Results for crystals of three elements: net spin moment per atom, degree of spin polarisation near the Fermi level and volume per atom

Below are the net spin moment per atom, degree of spin polarisation near the Fermi level and volume per atom of 7 crystals of three elements. None of these values is measured: each was calculated with PBE, using Quantum ESPRESSO.

```json
[
  {"crystal": "Mn2Ag3Pd3", "structure": "I4mm", "net moment per atom (μB)": 1.099, "degree of spin polarisation (%)": 8, "volume per atom (Å³)": 16.08},
  {"crystal": "TiCrSe3", "structure": "R3c", "net moment per atom (μB)": 0.463, "degree of spin polarisation (%)": 24, "volume per atom (Å³)": 20.23},
  {"crystal": "FeAgPd6", "structure": "P4/mmm", "net moment per atom (μB)": 0.611, "degree of spin polarisation (%)": 35, "volume per atom (Å³)": 15.32},
  {"crystal": "YMnBi2", "structure": "I4/mmm", "net moment per atom (μB)": 0.982, "degree of spin polarisation (%)": 42, "volume per atom (Å³)": 26.09},
  {"crystal": "Al2Co2Pt", "structure": "I4/mmm", "net moment per atom (μB)": 0.534, "degree of spin polarisation (%)": 63, "volume per atom (Å³)": 12.85},
  {"crystal": "YFeO3", "structure": "cubic perovskite", "net moment per atom (μB)": 0.528, "degree of spin polarisation (%)": 67, "volume per atom (Å³)": 10.73},
  {"crystal": "Co2NiAg", "structure": "P4/mmm", "net moment per atom (μB)": 1.044, "degree of spin polarisation (%)": 79, "volume per atom (Å³)": 12.64}
]
```

At the top of the range for volume per atom is YMnBi2, with 26.09 Å³. At the bottom is YFeO3, with 10.73 Å³. The volume per atom and the degree of spin polarisation near the Fermi level broadly move in opposite directions. A crystal with a larger volume per atom will usually have a lower degree of spin polarisation near the Fermi level, though not always. YMnBi2 and Mn2Ag3Pd3 go against this tendency. The volume per atom is larger for YMnBi2 (26.09 Å³) than for Mn2Ag3Pd3 (16.08 Å³), whereas the degree of spin polarisation near the Fermi level of YMnBi2, 42 %, is higher than that of Mn2Ag3Pd3, 8 %.